This exercise uses calculated data for 6 crystals of space group Pm-3m that contain silicon. The table gives bulk modulus and lattice parameter a, obtained with PBE in the unnamed plane-wave code.

| crystal | bulk modulus (GPa) | a (Å) |
|---|---|---|
| CoNi3Si8 | 151.5 | 5.41 |
| Ta4Si3C | 182.4 | 5.00 |
| Ta4SiC3 | 257.6 | 4.66 |
| Co3NiSi8 | 173.9 | 5.37 |
| Si4GeSn3 | 69.8 | 5.57 |
| Si4Ge3Sn | 77.0 | 5.36 |

The bulk modulus and the lattice parameter a are roughly opposed here. A higher bulk modulus generally comes with a smaller lattice parameter a. An exception to the trend: CoNi3Si8 has a higher bulk modulus than Si4Ge3Sn (151.5 GPa against 77.0 GPa), but a larger lattice parameter a (5.41 Å against 5.36 Å). The largest lattice parameter a in the table belongs to Si4GeSn3, at 5.57 Å. The smallest belongs to Ta4SiC3, at 4.66 Å.